The density and elastic constant C11 given here for 10 crystals that contain magnesium are calculated values, obtained with PET-OMAD-S in UPET 0.3.1. The mean atomic mass is not a result of the calculations but follows from the chemical formula.

| crystal | density (g/cm³) | C11 (GPa) | mean atomic mass (u) |
|---|---|---|---|
| Mg3P2 (P-3m1) | 2.33 | 113.4 | 27.0 |
| CaMg2PN (P4/mmm) | 2.71 | 170.9 | 26.7 |
| Na2Mg5Sn3 (I4/mmm) | 3.43 | 46.3 | 52.4 |
| Lu2Mg9Sc (P-3m1) | 3.64 | 72.6 | 51.1 |
| MgZn4S5 (R3m) | 3.73 | 112.7 | 44.6 |
| MgCd2TeS2 (P3m1) | 4.51 | 73.7 | 73.5 |
| Mg2PbPBr3 (P4/mmm) | 4.80 | 100.2 | 75.2 |
| MgGa3Pt (I4mm) | 8.12 | 94.3 | 85.7 |
| MgAgHgSn (F-43m) | 8.98 | 48.2 | 112.9 |
| MgPt2 (cubic Laves) | 13.59 | 238.0 | 138.2 |

No clear relation between the mean atomic mass and the elastic constant C11 is apparent in this table. Among the crystals listed, MgPt2 has the highest elastic constant C11, at 238.0 GPa, and Na2Mg5Sn3 the lowest, at 46.3 GPa.